These are calculated values, not measured ones: minimum optical phonon frequency, shear modulus, effective electron mass and maximum zone-centre phonon frequency without LO shift for 14 crystals of space group Cmmm, computed with PBEsol using VASP 6.6.1.

```
crystal    min. optical phonon at Γ (cm⁻¹)  shear modulus (GPa)  electron mass (mₑ)  max. phonon at Γ, no LO shift (cm⁻¹)
MnZnCl2F2                            64.47                26.67               0.622                                 398.1
Mg3ZnSe4                             45.53                39.09               0.241                                 318.0
Mg7ZnSe8                             58.83                43.13               0.258                                 321.6
NbTlO4                              -91.86                53.07               0.316                                 735.3
Ca3ZnO4                             -31.63                57.00               0.336                                 512.8
SrCaZr2O6                          -117.70                93.95               0.524                                 758.8
NbGaO4                               44.98                97.01               0.591                                 797.2
ZrGe2SnO8                            86.98               104.97               0.303                                 785.4
Mg3ZnO4                             156.36               106.96               0.301                                 556.8
YSc2GaN4                             59.21               112.77               0.209                                 611.2
ScAlIn2N4                           101.44               116.99               0.160                                 645.3
Y2ScAlN4                           -214.06               120.29               0.181                                 665.7
Hf2SiGeO8                            59.19               126.05               0.406                                 826.7
SiGeO4                              181.53               167.00               0.342                                 871.5
```

The extremes of the shear modulus are SiGeO4 at 167.00 GPa and MnZnCl2F2 at 26.67 GPa. There is a tendency for the shear modulus to be higher where the maximum zone-centre phonon frequency without LO shift is higher. NbTlO4 has a higher maximum zone-centre phonon frequency without LO shift than Mg3ZnO4 (735.3 cm⁻¹ vs. 556.8 cm⁻¹), yet the shear modulus of NbTlO4 is lower: 53.07 GPa vs. 106.96 GPa. The 5 crystals that contain zinc have a mean shear modulus of 54.57 GPa, against 110.23 GPa for the rest. In the phonon table, a negative frequency stands for an imaginary one. Any imaginary mode means the structure is not stable in this form.